The work function and density of states near the Fermi level of 13 films with (11-20) faces that contain carbon appear in the table that follows. They come from calculations with PBE, carried out in VASP. Before these calculations were made, each structure was relaxed using PBEsol.

```
crystal             crystal structure                    film  work function (eV)  DOS within 0.2 eV of the Fermi level (states/eV per atom)
Si4GeC(11-20)                    P3m1                   7.3 Å               4.828                                                       0.21
MoC(11-20)                    WC type                   7.2 Å               4.204                                                       0.47
Si13Sn2C5(11-20)                    –  8 Å, Sn at the surface               4.045                                                       0.27
ZrWC2(11-20)                    P-6m2                   9.3 Å               3.831                                                       0.54
Ta10Si2C3S5(11-20)                  –  8 Å, Si at the surface               4.552                                                       0.52
Si3C(11-20)                         –  8 Å, Si at the surface               4.650                                                       0.29
HfWC(11-20)                      P3m1                   4.6 Å               3.507                                                       0.58
ZrV2CN2(11-20)                   P3m1                   9.1 Å               3.367                                                       0.54
WSiC2(11-20)                     P3m1                   7.7 Å               4.551                                                       0.36
Ta2C(11-20)                 CdI2 type                   7.7 Å               3.603                                                       0.63
ZrTiC2(11-20)                    R-3m                   9.6 Å               3.438                                                       0.37
TiTaC2(11-20)                    R-3m                   9.3 Å               3.978                                                       0.38
Ge3C(11-20)                       R3m                   7.2 Å               4.256                                                       0.23
```

Crystals with a larger work function tend, on the whole, to have a lower density of states near the Fermi level. This does not hold for every pair. Although the work function of Ta10Si2C3S5(11-20) (4.552 eV) is larger than that of Si13Sn2C5(11-20) (4.045 eV), the density of states near the Fermi level of Ta10Si2C3S5(11-20) is higher: 0.52 states/eV per atom against 0.27 states/eV per atom. Averaged over the 5 crystals that contain silicon, the work function comes to 4.525 eV, compared with 3.773 eV for the rest. MoC(11-20) and Ge3C(11-20) have almost the same work function, 4.204 eV and 4.256 eV, but clearly different densities of states near the Fermi level: 0.47 states/eV per atom and 0.23 states/eV per atom.